## Results for crystals of space group F-43m: Fermi velocity and density of states near the Fermi level

For 14 crystals of space group F-43m we calculated Fermi velocity and density of states near the Fermi level with PBE, using Quantum ESPRESSO, and collected the results in the table.

| crystal | mean Fermi velocity (×10⁵ m/s) | DOS within 0.2 eV of the Fermi level (states/eV per atom) |
|---|---|---|
| LiInCdNi | 8.687 | 0.4 |
| FeCoPt2 | 2.633 | 1.0 |
| K2InTl | 5.498 | 0.3 |
| ScZnAlPd | 5.345 | 0.4 |
| CoNi2Cu | 1.904 | 1.1 |
| TiTaCuRu | 2.654 | 0.8 |
| FeCoPd2 | 2.593 | 1.0 |
| LuYMgOs | 4.406 | 0.6 |
| GaNiCuAu | 7.646 | 0.5 |
| Mn2FeCo | 1.690 | 1.0 |
| FeCoNi2 | 2.200 | 1.1 |
| CrCoIrPb | 2.103 | 0.7 |
| Co2AgSn | 2.148 | 1.3 |
| AlCu2Au | 12.096 | 0.3 |

Of the crystals in the table, 7 contain cobalt. Their mean density of states near the Fermi level is 1.0 states/eV per atom, and that of the others is 0.5 states/eV per atom. In most pairs, the crystal with the higher Fermi velocity has the lower density of states near the Fermi level. An exception appears with FeCoPt2 (Fermi velocity 2.633 ×10⁵ m/s, density of states near the Fermi level 1.0 states/eV per atom) and CrCoIrPb (Fermi velocity 2.103 ×10⁵ m/s, density of states near the Fermi level 0.7 states/eV per atom): the crystal with the higher Fermi velocity, FeCoPt2, has the higher density of states near the Fermi level.